The values of electron affinity, band gap and ionisation energy in this table are calculated, not measured. They come from r2SCAN runs in the unnamed code for 6 films with (110) faces. Before these calculations, each structure had been relaxed with PBE.

```
crystal,crystal structure,film,electron affinity (eV),band gap (eV),ionisation energy (eV)
GeO2(110),rutile,6.3 Å,6.20,2.274,8.48
Cu2P2O7(110),C2/m,15.6 Å,6.21,0.512,6.73
Ba2ZnMoO6(110),Fm-3m,8.7 Å,3.80,1.866,5.67
InCuSe2(110),I-42d,4.1 Å,4.00,1.403,5.41
InAs(110),zinc blende,19.6 Å,4.54,0.545,5.08
Na2FeCoF6(110),C2/m,8.9 Å,3.77,0.265,4.03
```

Of all entries, GeO2(110) shows the largest band gap (2.274 eV). The smallest band gap belongs to Na2FeCoF6(110) (0.265 eV). A larger band gap usually goes with a higher ionisation energy here. This is a tendency, not a strict rule. Compare InCuSe2(110) with Cu2P2O7(110). The band gap of InCuSe2(110) is larger, at 1.403 eV versus 0.512 eV. Its ionisation energy, at 5.41 eV versus 6.73 eV, is lower all the same. Averaged over the 3 crystals that contain oxygen, the band gap is 1.551 eV. Averaged over all others, it is 0.738 eV.